I calculated the lattice parameter c and volume per atom of 8 crystals of the CdI2 type with HSEsol in the unnamed code, and the results are in the table below.

```
crystal  c (Å)  volume per atom (Å³)
Ti2N      4.72                11.900
Ti2C      4.87                12.812
Ta2C      4.91                13.517
Hf2N      5.14                15.236
Zr2N      5.19                16.005
Hf2C      5.29                16.206
Zr2C      5.41                16.968
BaSi2     5.30                24.715
```

- There is a general tendency for the lattice parameter c and the volume per atom to rise together, though not in every case.
- Compare Zr2C and BaSi2: the lattice parameter c is larger for Zr2C (5.41 Å, against 5.30 Å), but the volume per atom is smaller (16.968 Å³, against 24.715 Å³).
- Hf2C and BaSi2 are a useful pair here: almost the same lattice parameter c (5.29 Å versus 5.30 Å), but a clearly different volume per atom (16.206 Å³ versus 24.715 Å³).